Band gaps across crystals that contain oxygen

I calculated the band gaps for 10 crystals that contain oxygen with PBEsol, using SIESTA 5.4.2, and put the results in the table below. The atomic positions and cells were relaxed with PBE first, and the calculations here were run on those structures. The mean atomic mass is taken from the formula, not from any of the calculations.

```
crystal    structure  band gap (eV)  mean atomic mass (u)
ZrHfO4         P-4m2          4.125                  55.6
SiGeO4          P2_1          3.964                  27.5
LaYO3           P3m1          3.911                  55.2
HfSnPb2O6     P4/mmm          2.111                  80.8
AlBiO4        P3_121          1.178                  50.0
HfNbO4         P-4m2          0.000                  55.9
TiTaO4         P-4m2          0.000                  48.8
Sr2MnFeO6      Fm-3m          0.000                  38.2
SrRuO3          Pnma          0.000                  47.3
SrCu2O3         Pmmn          0.000                  43.8
```

A similar mean atomic mass doesn't mean a similar band gap here. ZrHfO4 and HfNbO4 have 55.6 u and 55.9 u, but 4.125 eV and 0.000 eV. There's no clear trend linking the band gap to the mean atomic mass among these crystals. Split the table by whether the crystals contain strontium: the 3 that do average 0.000 eV in band gap, the others 2.184 eV.